Calculated with CHGNet 0.3.0+D3(BJ) in the chgnet package, the maximum shift of a host atom and outward shift of the neighbours of 9 point defects in crystals that contain indium are collected in the table below.

```
crystal      crystal structure                                                defect  max. shift of a host atom (Å)  mean outward shift of neighbours (Å)
Ga2In2Se3S                 R3m   Ga vacancy (next to 1 In and 3 S), cell of 31 atoms                           0.57                                 -0.35
GaIn3TeSe3                P3m1                   In-on-Te antisite, cell of 32 atoms                           0.53                                 -0.50
In4TeSeS2                 P3m1            Se vacancy (site 2 of 2), cell of 47 atoms                           0.52                                 -0.52
Al2InN3                   P3m1             N vacancy (site 1 of 6), cell of 35 atoms                           0.41                                  0.10
GaIn2As3                  Imm2  As vacancy (next to 1 Ga and 3 In), cell of 29 atoms                           0.40                                 -0.30
GaIn3As4                  Amm2  As vacancy (next to 1 Ga and 3 In), cell of 31 atoms                           0.39                                 -0.27
Al4InAs3P2                 R3m            P vacancy (next to 4 Al), cell of 29 atoms                           0.28                                 -0.13
Al2Ga3In3N8               P3m1     In-on-Ga antisite (site 2 of 3), cell of 48 atoms                           0.17                                  0.16
AlInCdO4                  Imma                          In vacancy, cell of 27 atoms                           0.14                                  0.05
```

Crystals with a larger maximum shift of a host atom mostly have a smaller outward shift of the neighbours, though not in every case. Compare the Ga vacancy in Ga2In2Se3S with the Se vacancy in In4TeSeS2. The maximum shift of a host atom of the Ga vacancy in Ga2In2Se3S is larger (0.57 Å against 0.52 Å), yet its outward shift of the neighbours (-0.35 Å) is larger than that of the Se vacancy in In4TeSeS2 (-0.52 Å). For the 3 entries that contain selenium, the mean maximum shift of a host atom comes to 0.54 Å. For the rest it is 0.30 Å. Of all entries, the Ga vacancy in Ga2In2Se3S has the largest maximum shift of a host atom at 0.57 Å, while the In vacancy in AlInCdO4 has the smallest at 0.14 Å.